### Calculated Poisson's ratio, minimum optical phonon frequency and formation energy for a set of crystals that contain titanium

The table below lists the Poisson's ratio, minimum optical phonon frequency and formation energy of 9 crystals that contain titanium. All values were calculated with MACE-MPA-0 in MACE 0.3.16.

| crystal | structure | Poisson's ratio | min. optical phonon at Γ (cm⁻¹) | formation energy (eV/atom) |
|---|---|---|---|---|
| La2TiPbO6 | R-3 | 0.3216 | 47.21 | −2.96 |
| TiTaPb2O6 | P4/mmm | 0.3064 | −36.29 | −2.36 |
| ZrHfTi2N4 | P4/mmm | 0.2848 | 95.62 | −1.73 |
| HfTiCrN3 | P3m1 | 0.2962 | 96.16 | −1.34 |
| TiNb4N5 | I4/mmm | 0.3317 | 46.13 | −1.13 |
| Ti3Co3Si2Ge | P-6 | 0.3223 | 96.61 | −0.73 |
| TiTaMo2 | Heusler | 0.3868 | 154.41 | −0.12 |
| TiTaMo2 | P2/m | 0.3554 | 133.52 | −0.09 |
| Ti2TaAlW4 | P4/mmm | 0.3882 | 45.61 | 0.06 |

Among the crystals in the table, Ti2TaAlW4 has the highest Poisson's ratio, at 0.3882, and ZrHfTi2N4 has the lowest Poisson's ratio, at 0.2848. The table shows a tendency for the Poisson's ratio to increase along with the formation energy, such that crystals with a higher formation energy mostly have a higher Poisson's ratio. A counterexample is provided by ZrHfTi2N4 and La2TiPbO6. With a formation energy of −1.73 eV/atom, ZrHfTi2N4 exceeds the −2.96 eV/atom of La2TiPbO6 in this respect, yet its Poisson's ratio is lower: 0.2848, as opposed to 0.3216 for La2TiPbO6. A comparison of averages gives a mean Poisson's ratio of 0.3592 for the 4 crystals that contain tantalum, against 0.3113 for all other entries.

By convention, imaginary phonon frequencies are listed in the table as negative numbers. Their presence means that the crystal is unstable in the form considered.